A table of mean nearest-neighbour distance and density for crystals that contain lithium

We calculated the mean nearest-neighbour distance and density of 8 crystals that contain lithium with AM05, using SIESTA 5.4.2. The table shows the results. The mean atomic mass is taken from the formula, so it is not an output of the calculations.

| crystal | structure | mean atomic mass (u) | mean nearest-neighbour distance (Å) | density (g/cm³) |
|---|---|---|---|---|
| LiGaGe | P6_3mc | 49.76 | 2.61 | 4.8 |
| CsLiMoO4 | F-43m | 42.83 | 2.03 | 3.3 |
| CsLi3Br4 | Pm-3m | 59.17 | 3.18 | 3.0 |
| Li2NbBiS6 | R-3 | 50.81 | 2.47 | 4.0 |
| LiTi2O4 | spinel | 23.81 | 2.00 | 3.8 |
| LiBr | rock salt | 43.42 | 2.75 | 3.5 |
| NaLiBi2Te4 | I-4m2 | 119.79 | 3.11 | 6.4 |
| Na2LiOs2O6 | R-3 | 48.12 | 2.05 | 7.3 |

The density ranges from 3.0 g/cm³ for CsLi3Br4 to 7.3 g/cm³ for Na2LiOs2O6. The mean atomic mass does not follow the density in any clear way for these crystals.

The results say nothing about whether each crystal can be made. Some of them have been described only on paper.